This table covers 10 crystals that contain oxygen. For each crystal it gives effective electron mass, minimum direct gap and volume per atom. The values come from r2SCAN+SOC calculations run in the unnamed code.

```json
[
  {"crystal": "Hf3TiO8", "structure": "I-42m", "electron mass (mₑ)": 3.017, "minimum direct gap (eV)": 4.024, "volume per atom (Å³)": 10.887},
  {"crystal": "WSnO5", "structure": "Pmc2_1", "electron mass (mₑ)": 1.249, "minimum direct gap (eV)": 1.946, "volume per atom (Å³)": 15.762},
  {"crystal": "AgTcO4", "structure": "I4_1/a", "electron mass (mₑ)": 1.105, "minimum direct gap (eV)": 1.814, "volume per atom (Å³)": 13.513},
  {"crystal": "TiO2", "structure": "P4_2/nmc", "electron mass (mₑ)": 0.793, "minimum direct gap (eV)": 2.968, "volume per atom (Å³)": 9.836},
  {"crystal": "LaHO", "structure": "Fddd", "electron mass (mₑ)": 0.570, "minimum direct gap (eV)": 2.773, "volume per atom (Å³)": 17.459},
  {"crystal": "LiBiO2", "structure": "R-3m", "electron mass (mₑ)": 0.400, "minimum direct gap (eV)": 1.457, "volume per atom (Å³)": 13.434},
  {"crystal": "BaSrHfSnO6", "structure": "Pmmm", "electron mass (mₑ)": 0.366, "minimum direct gap (eV)": 4.360, "volume per atom (Å³)": 13.986},
  {"crystal": "HfPbO3", "structure": "cubic perovskite", "electron mass (mₑ)": 0.311, "minimum direct gap (eV)": 2.515, "volume per atom (Å³)": 14.094},
  {"crystal": "AlBiO3", "structure": "cubic perovskite", "electron mass (mₑ)": 0.221, "minimum direct gap (eV)": 1.904, "volume per atom (Å³)": 10.637},
  {"crystal": "SnO2", "structure": "P4_2/nmc", "electron mass (mₑ)": 0.185, "minimum direct gap (eV)": 1.838, "volume per atom (Å³)": 11.397}
]
```

For BaSrHfSnO6, the minimum direct gap is 4.360 eV. No other crystal in the table reaches this value. At the other end, LiBiO2 has the smallest minimum direct gap, 1.457 eV. The minimum direct gap does not follow the effective electron mass in any clear way here. Consider the 3 crystals that contain hafnium. Their minimum direct gap averages 3.633 eV. The remaining crystals average 2.100 eV.